### Crystals that contain magnesium: calculated formation energy, maximum zone-centre phonon frequency without LO shift, effective electron mass and longitudinal speed of sound

The following table reports calculated values of the formation energy, maximum zone-centre phonon frequency without LO shift, effective electron mass and longitudinal speed of sound for 7 crystals that contain magnesium, obtained at the PBEsol+D3 level in SIESTA.

| crystal | structure | formation energy (eV/atom) | max. phonon at Γ, no LO shift (cm⁻¹) | electron mass (mₑ) | longitudinal speed of sound (km/s) |
|---|---|---|---|---|---|
| Mg2TeSe | Pmn2_1 | -1.01 | 309.82 | 0.18 | 4.099 |
| Mg3Te2S | I-4m2 | -1.02 | 329.16 | 0.22 | 4.310 |
| MgZnSe2 | P3m1 | -0.88 | 308.36 | 0.13 | 4.375 |
| Mg2HgTe2Se | I-4m2 | -0.67 | 283.97 | 0.10 | 3.303 |
| Mg4TeS3 | P3m1 | -1.33 | 396.15 | 0.24 | 5.184 |
| Mg4TeSe3 | P-43m | -1.11 | 333.28 | 0.21 | 4.427 |
| MgCd3Se2S2 | P3m1 | -0.81 | 367.02 | 0.12 | 4.108 |

The longitudinal speed of sound spans the range from 3.303 km/s for Mg2HgTe2Se to 5.184 km/s for Mg4TeS3. In most of these crystals a higher longitudinal speed of sound is matched by a lower formation energy, although this holds as a tendency rather than a rule. One pair that goes against it is MgZnSe2 and Mg2TeSe. Although MgZnSe2 has the higher longitudinal speed of sound, 4.375 km/s compared with 4.099 km/s, its formation energy of -0.88 eV/atom is higher than the -1.01 eV/atom of Mg2TeSe.